Table of band gap and lattice parameter c for crystals of space group I-42d

The table lists band gap and lattice parameter c for 6 crystals of space group I-42d, calculated with r2SCAN+D3(BJ) in GPAW 26.7.0. Mean atomic mass needs no calculation. The formula fixes it.

| crystal | band gap (eV) | mean atomic mass (u) | c (Å) |
|---|---|---|---|
| LiInTe2 | 1.982 | 94.24 | 12.5729 |
| AlCuTe2 | 1.765 | 86.43 | 11.9365 |
| SiSe2 | 2.746 | 62.01 | 9.1896 |
| SnS2 | 2.236 | 60.94 | 10.2628 |
| GeS2 | 2.823 | 45.58 | 9.1086 |
| SiS2 | 3.351 | 30.74 | 8.7376 |

The lattice parameter c is largest for LiInTe2 at 12.5729 Å and smallest for SiS2 at 8.7376 Å. Crystals with a larger lattice parameter c mostly have a smaller band gap. The trend breaks for LiInTe2 and AlCuTe2. Although the lattice parameter c of LiInTe2 is larger, at 12.5729 Å against 11.9365 Å, its band gap of 1.982 eV is larger than the 1.765 eV of AlCuTe2.